**The formation energy and reflectance at 589 nm of crystals that contain germanium from calculation**

For 10 crystals that contain germanium I computed the formation energy and reflectance at 589 nm with HSE06. The calculations were carried out in VASP, and the table summarizes the results.

| crystal | structure | formation energy (eV/atom) | reflectance at 589 nm (%) |
|---|---|---|---|
| TiGeO4 | I-4 | −2.4754 | 4.75 |
| SiGeO4 | I-4 | −2.3540 | 3.70 |
| TiGeO3 | cubic perovskite | −2.0449 | 21.66 |
| Zn4SiGeO8 | I-4 | −1.9309 | 6.96 |
| GeSnO4 | I-4 | −1.5590 | 4.85 |
| GeCO4 | I-4 | −1.3782 | 5.74 |
| GeSnO3 | cubic perovskite | −0.9590 | 17.33 |
| MgGeP2 | I-42d | −0.3755 | 25.60 |
| Mg3BeGe4P8 | C2 | −0.3257 | 26.64 |
| MgBe3Ge4P8 | C2 | −0.3093 | 27.03 |

I observe a general tendency for the reflectance at 589 nm to be higher in crystals whose formation energy is higher, with some exceptions. An exception is GeCO4: its formation energy of −1.3782 eV/atom is higher than that of TiGeO3 (−2.0449 eV/atom), but its reflectance at 589 nm is lower, 5.74 % compared with 21.66 %.